### Mean nearest-neighbour distance, density of states near the Fermi level and work function for films with (010) faces that contain germanium

Listed below are 10 films with (010) faces that contain germanium. For each, the mean nearest-neighbour distance, density of states near the Fermi level and work function were calculated with PBE, using the unnamed code.

| crystal | crystal structure | film | mean nearest-neighbour distance (Å) | DOS within 0.2 eV of the Fermi level (states/eV per atom) | work function (eV) |
|---|---|---|---|---|---|
| Si6Ge2SnC3(010) | Cm | 5.4 Å | 2.02 | 0.435 | 5.14 |
| NiPd2IrGe2(010) | P2_1/m | 3.8 Å | 2.46 | 0.747 | 4.80 |
| WMoSi2Ge2(010) | Cm | 9.8 Å | 2.60 | 0.585 | 4.75 |
| CoNiGe2(010) | Pmn2_1 | 21.3 Å | 2.35 | 0.618 | 4.64 |
| Ni2SiGe(010) | Pmc2_1 | 11.5 Å | 2.31 | 0.515 | 4.37 |
| W2Si3Ge(010) | Amm2 | 11.5 Å | 2.56 | 0.564 | 4.34 |
| Pd2SiGe(010) | Pmc2_1 | 12.5 Å | 2.46 | 0.430 | 4.31 |
| Si3Ge4SnPbC(010) | Cm | 7.8 Å | 2.27 | 0.303 | 4.23 |
| Ni4Si2GeSn(010) | – | 12 Å, Sn at the surface | 2.32 | 0.442 | 4.13 |
| Ti2SiGe(010) | C2/m | 5.5 Å | 2.64 | 1.018 | 4.08 |

Among these crystals, the density of states near the Fermi level is highest for Ti2SiGe(010) (1.018 states/eV per atom). It is lowest for Si3Ge4SnPbC(010) (0.303 states/eV per atom). A larger mean nearest-neighbour distance tends to go with a higher density of states near the Fermi level. The rule does not hold for every pair. Pd2SiGe(010) and Ni2SiGe(010) go against this tendency. Pd2SiGe(010) has the larger mean nearest-neighbour distance of the two (2.46 Å against 2.31 Å). Yet its density of states near the Fermi level is lower (0.430 states/eV per atom against 0.515 states/eV per atom).